## Calculated maximum shift of a host atom and outward shift of the neighbours for point defects in crystals that contain germanium

Each of the 6 point defects in crystals that contain germanium in the table was calculated with PET-OMat-S in UPET 0.3.1, and the columns give the maximum shift of a host atom and outward shift of the neighbours that came out.

\begin{tabular}{lrrrr}
\hline
crystal & crystal structure & defect & max. shift of a host atom (Å) & mean outward shift of neighbours (Å) \\
\hline
Si10GeC & Cm & C vacancy, cell of 47 atoms & 0.496 & -0.056 \\
Si3Ge7Sn2 & P3m1 & Sn vacancy (next to 4 Ge), cell of 35 atoms & 0.584 & -0.465 \\
SiGe & Cm & Si vacancy (site 1 of 6), cell of 35 atoms & 0.476 & -0.225 \\
GeSn & P3m1 & Sn-on-Ge antisite (site 1 of 3), cell of 24 atoms & 0.169 & 0.116 \\
SiGe2 & P3m1 & Si-on-Ge antisite (site 3 of 8), cell of 36 atoms & 0.048 & -0.046 \\
Si7Ge & R3m & Ge vacancy, cell of 31 atoms & 0.234 & -0.171 \\
\hline
\end{tabular}

There is a tendency in the table: a larger maximum shift of a host atom mostly comes with a smaller outward shift of the neighbours. An example that breaks the trend is the C vacancy in Si10GeC, which has a larger maximum shift of a host atom than the Si vacancy in SiGe (0.496 Å and 0.476 Å) but an outward shift of the neighbours that is larger (−0.056 Å and −0.225 Å). The maximum shift of a host atom spans the range from 0.048 Å for the Si-on-Ge antisite in SiGe2 to 0.584 Å for the Sn vacancy in Si3Ge7Sn2.